Computed mean nearest-neighbour distance and surface energy, films that contain selenium

For 18 films that contain selenium, mean nearest-neighbour distance and surface energy were calculated with PET-OMAD-S+D3(BJ), using UPET 0.3.1. The results are collected below.

```
crystal             crystal structure    film  mean nearest-neighbour distance (Å)  surface energy (J/m²)
Bi3SbTe4Se2(010)                   Cm   6.4 Å                                 2.82                   0.79
CdPbTeSe(11-20)                  P3m1   9.2 Å                                 2.70                   0.35
Sb4Te3Se3(010)                   C2/m   8.3 Å                                 2.68                   0.68
Cd2TeSe(11-20)                   P3m1   4.4 Å                                 2.61                   0.43
Hg5Te2Se2S(11-20)                 R3m   8.8 Å                                 2.60                   0.34
Mg2CdSe3(010)                      Cc  19.0 Å                                 2.54                   0.63
ZnCdTeSe(11-20)                  P3m1   6.4 Å                                 2.50                   0.43
ZnCd3Se4(010)                      Cm  10.5 Å                                 2.50                   0.53
Cd2SeS(11-20)                     R3m   8.4 Å                                 2.49                   0.58
Zn4CdTe2Se3(11-20)                R3m   6.2 Å                                 2.46                   0.54
MgGeSe3(11-20)                    R3c   9.9 Å                                 2.43                   0.39
Mg5SeS4(11-20)                    R3m   8.1 Å                                 2.39                   0.79
ZnSe(11-20)                  wurtzite   4.0 Å                                 2.36                   0.56
ZnCdSeS(11-20)                    R3m   4.1 Å                                 2.33                   0.56
MgZnSeS(11-20)                    R3m   8.0 Å                                 2.33                   0.74
ZnBeCdSe3(11-20)                 P3m1   7.9 Å                                 2.32                   0.54
Zn5TeSeS3(010)                   Imm2   3.9 Å                                 2.30                   0.59
MgZn2SeS2(11-20)                 P3m1   3.9 Å                                 2.28                   0.62
```

No crystal in the table exceeds the mean nearest-neighbour distance of Bi3SbTe4Se2(010), 2.82 Å, and none falls below that of MgZn2SeS2(11-20), 2.28 Å. Across these crystals, the mean nearest-neighbour distance varies without a clear dependence on the surface energy.